Calculated volume per atom and minimum optical phonon frequency for crystals of three elements

The volume per atom and minimum optical phonon frequency given below were computed for 12 crystals of three elements at the PBE level, with the unnamed code used for all runs.

```
crystal         structure  volume per atom (Å³)  min. optical phonon at Γ (cm⁻¹)
Si4GeC3             P-43m                  12.9                            200.2
SnSiO4           I4_1/amd                  11.0                            132.9
AlBAs2              P-4m2                  18.5                            122.3
HfTiN2             P4/nmm                  10.8                            113.0
Zr3GeO8              C222                  13.6                            112.1
NbNiMo2           Heusler                  15.2                            100.3
InBiO2               P4mm                  19.3                             86.1
SiGeSn                 Cm                  26.3                             59.8
HfSiO4              F-43m                  23.4                             49.2
CsCaCl3  cubic perovskite                  32.6                             41.8
Si2GeO6              C222                  14.9                            −78.2
Cs3YbF6             Fm-3m                  25.1                            −79.4
```

In terms of volume per atom, CsCaCl3 comes out on top with 32.6 Å³, and HfTiN2 at the bottom with 10.8 Å³. A higher minimum optical phonon frequency mostly goes together with a smaller volume per atom in this table.

Exceptions exist, such as InBiO2 compared with Si2GeO6. The minimum optical phonon frequency of InBiO2 (86.1 cm⁻¹) is higher than that of Si2GeO6 (−78.2 cm⁻¹), but its volume per atom (19.3 Å³) is larger than 14.9 Å³. Likewise, for Si4GeC3 and HfTiN2 the minimum optical phonon frequency is higher for Si4GeC3 (200.2 cm⁻¹ against 113.0 cm⁻¹), while the volume per atom of Si4GeC3 is larger (12.9 Å³ against 10.8 Å³). A pair with nearly identical minimum optical phonon frequency is Si2GeO6 and Cs3YbF6, at −78.2 cm⁻¹ and −79.4 cm⁻¹. Their values of volume per atom, 14.9 Å³ and 25.1 Å³, are quite different.

Any phonon frequency shown with a minus sign is imaginary. Its presence means that the structure cannot be regarded as stable in this form.